For 10 crystals of space group R3m, the table gives the density and mean nearest-neighbour distance. These values come from calculations with PBE, carried out in GPAW 26.7.0. The mean atomic mass in the table is taken from the formula rather than from the calculations.

\begin{tabular}{lrrr}
\hline
crystal & density (g/cm³) & mean nearest-neighbour distance (Å) & mean atomic mass (u) \\
\hline
RbK3Te4Se & 3.3 & 3.088 & 88.01 \\
ZnIn3Pt2 & 10.3 & 2.711 & 133.33 \\
Zn4Te3Se & 5.4 & 2.595 & 90.41 \\
ZnSiSbAs & 4.7 & 2.528 & 72.54 \\
Zr2Co2SbP & 7.3 & 2.464 & 75.51 \\
Zn2SeS & 4.6 & 2.389 & 60.45 \\
TiTaSiC & 8.2 & 2.292 & 67.23 \\
ZrTiC & 5.5 & 2.185 & 50.37 \\
BaZrO2 & 5.2 & 2.175 & 65.14 \\
In2O3 & 6.6 & 2.147 & 55.53 \\
\hline
\end{tabular}

The mean nearest-neighbour distance and the mean atomic mass tend to move together. A larger mean nearest-neighbour distance usually comes with a higher mean atomic mass, but not in every case. The tendency does not always hold. For RbK3Te4Se the mean nearest-neighbour distance is 3.088 Å, for ZnIn3Pt2 it is 2.711 Å. The mean atomic mass of RbK3Te4Se is 88.01 u, which is lower than the 133.33 u of ZnIn3Pt2. Of all the crystals listed, RbK3Te4Se has the largest mean nearest-neighbour distance (3.088 Å) and In2O3 the smallest (2.147 Å).